# Reading a table of volume per atom and formation energy for crystals that contain silver

We calculated the volume per atom and formation energy of 7 crystals that contain silver with MACE-MPA-0, running the calculations in MACE 0.3.16. The table gathers the results. One column needs no calculation at all: the mean atomic mass comes straight from the formula.

```
crystal      structure  mean atomic mass (u)  volume per atom (Å³)  formation energy (eV/atom)
Al2CoAg           P3m1                    55                 14.88                      -0.024
NaNb2AgO6           R3                    41                 12.72                      -2.257
AgTe       zinc blende                   118                 32.47                       0.037
Ag6Mo            Fm-3m                   106                 19.62                       0.497
Zr4CoAg           I422                    89                 20.02                      -0.059
CuAg2O3           C2/c                    55                 13.55                      -0.393
TiAlNiAg          P4mm                    60                 14.87                      -0.289
```

There is a tendency here, though not a strict law. A higher mean atomic mass generally goes with a larger volume per atom. Not every pair follows this rule. Ag6Mo has a higher mean atomic mass than Zr4CoAg (106 u against 89 u), yet its volume per atom is smaller: 19.62 Å³ against 20.02 Å³. Scanning the volume per atom column, you will find the largest value for AgTe, at 32.47 Å³, and the smallest for NaNb2AgO6, at 12.72 Å³.